In the unnamed code, with HSE06, the shear modulus, longitudinal speed of sound and bulk modulus were calculated for 9 crystals of four elements, and the table reports the results. The mean atomic mass is not a calculated result but follows from the formula.

| crystal | structure | shear modulus (GPa) | mean atomic mass (u) | longitudinal speed of sound (km/s) | bulk modulus (GPa) |
|---|---|---|---|---|---|
| GaCdCuS3 | Cm | 27.7 | 57 | 4.8 | 67.5 |
| SrTiNiAs2 | I-4m2 | 29.4 | 69 | 4.4 | 70.6 |
| BaSr3CaO5 | Cm | 54.3 | 52 | 5.7 | 90.1 |
| TiGeN2O | Cc | 43.8 | 33 | 6.7 | 100.8 |
| SrMnSO6 | P312 | 67.7 | 30 | 7.2 | 132.9 |
| YGaCO | P6_3mc | 101.0 | 47 | 7.2 | 159.6 |
| Zn2CdCo6Si3 | Cmmm | 101.1 | 57 | 6.2 | 189.1 |
| TaNbIn2O8 | P2 | 74.0 | 53 | 6.3 | 189.4 |
| VMoSi2C4 | P3m1 | 72.9 | 31 | 8.4 | 236.4 |

The longitudinal speed of sound ranges from 4.4 km/s for SrTiNiAs2 to 8.4 km/s for VMoSi2C4. The mean atomic mass and the longitudinal speed of sound tend to move in opposite directions: crystals with a higher mean atomic mass mostly show a lower longitudinal speed of sound. An exception is YGaCO against TiGeN2O: YGaCO has the higher mean atomic mass of the two (47 u against 33 u), yet its longitudinal speed of sound of 7.2 km/s is higher than that of TiGeN2O (6.7 km/s).

It remains open from calculations of this kind whether all these crystals can be made, since some exist only on paper.